Volume per atom, density of states near the Fermi level, density and Fermi velocity for elemental crystals

The data set covers 11 elemental crystals. For each crystal it gives volume per atom, density of states near the Fermi level, density and Fermi velocity, calculated with SCAN using VASP.

| crystal | structure | volume per atom (Å³) | DOS within 0.2 eV of the Fermi level (states/eV per atom) | density (g/cm³) | mean Fermi velocity (×10⁵ m/s) |
|---|---|---|---|---|---|
| Cd | hcp | 21.6 | 0.21 | 8.66 | 14.1 |
| Au | fcc | 17.1 | 0.27 | 19.15 | 13.9 |
| Se | Pm-3m | 22.1 | 0.48 | 5.93 | 16.4 |
| Te | Pm-3m | 31.4 | 0.53 | 6.74 | 16.6 |
| Pt | bcc | 15.0 | 0.78 | 21.62 | 8.4 |
| Ni | bcc | 10.4 | 1.01 | 9.33 | 4.2 |
| Ni | hcp | 10.4 | 1.07 | 9.38 | 3.6 |
| Ca | fcc | 42.7 | 1.20 | 1.56 | 4.4 |
| Ta | bcc | 17.5 | 1.28 | 17.16 | 6.4 |
| Nb | bcc | 18.2 | 1.50 | 8.49 | 5.7 |
| Ca | bcc | 43.2 | 1.53 | 1.54 | 3.9 |

The Fermi velocity ranges from 3.6 ×10⁵ m/s for Ni (hcp) to 16.6 ×10⁵ m/s for Te. Where the density of states near the Fermi level is higher, the Fermi velocity is usually lower. Ta and Ni (bcc) run against this tendency. The density of states near the Fermi level of Ta is higher, at 1.28 states/eV per atom against 1.01 states/eV per atom. Yet its Fermi velocity is higher, at 6.4 ×10⁵ m/s against 4.2 ×10⁵ m/s.